**Defect formation energy, maximum shift of a host atom, outward shift of the neighbours and maximum atomic spin moment for a set of point defects in crystals that contain iron**

Each row of the table is one of 11 point defects in crystals that contain iron, and the columns give its defect formation energy, maximum shift of a host atom, outward shift of the neighbours and maximum atomic spin moment. The numbers were calculated in VASP 6.6.1 with PBE.

| crystal | crystal structure | defect | defect formation energy (eV) | max. shift of a host atom (Å) | mean outward shift of neighbours (Å) | max. spin moment of an atom (μB) |
|---|---|---|---|---|---|---|
| FeCo2Si | Heusler | Si-on-Fe antisite, cell of 32 atoms | -0.32 | 0.05 | -0.05 | 2.8 |
| FeCo | CsCl type | Co-on-Fe antisite, cell of 32 atoms | 0.46 | 0.03 | 0.02 | 2.8 |
| LiTiFeO4 | Imm2 | Ti-on-Fe antisite, cell of 28 atoms | -4.97 | 0.10 | -0.05 | 3.7 |
| Fe | I4/mmm | Fe vacancy, cell of 31 atoms | 2.06 | 0.04 | -0.02 | 2.1 |
| ZrFe2 | cubic Laves | Fe-on-Zr antisite, cell of 24 atoms | 0.11 | 0.13 | -0.04 | 2.8 |
| FeS2 | Pnnm | Fe-on-S antisite, +2% biaxial strain in the (001) plane, cell of 24 atoms | 1.80 | 0.05 | 0.01 | 2.2 |
| Ba2TaFeO6 | P4/mmm | Ba vacancy, cell of 29 atoms | 6.35 | 0.29 | 0.02 | 3.7 |
| NbFeO4 | Cmmm | Fe-on-Nb antisite, cell of 36 atoms | 5.68 | 0.15 | 0.05 | 3.9 |
| FeP2 | Pnnm | P vacancy, cell of 23 atoms | 3.26 | 0.32 | 0.16 | 0.2 |
| Sc2FeBiO6 | R3 | Bi-on-Sc antisite (site 1 of 2), cell of 40 atoms | 6.53 | 0.27 | 0.17 | 3.9 |
| MgFeO2 | R-3m | Fe-on-Mg antisite, cell of 28 atoms | 3.54 | 0.19 | 0.06 | 3.7 |

The Bi-on-Sc antisite in Sc2FeBiO6 has the highest defect formation energy in the table, at 6.53 eV. The lowest defect formation energy belongs to the Ti-on-Fe antisite in LiTiFeO4, at -4.97 eV. Across the table, a larger outward shift of the neighbours tends to go with a higher defect formation energy. Compare the P vacancy in FeP2 with the Ba vacancy in Ba2TaFeO6. Although the P vacancy in FeP2 has the larger outward shift of the neighbours (0.16 Å, against 0.02 Å), its defect formation energy of 3.26 eV is lower than the 6.35 eV of the Ba vacancy in Ba2TaFeO6.

Keep in mind that the defects are neutral and that their energies refer to exchange of atoms with the pure elements.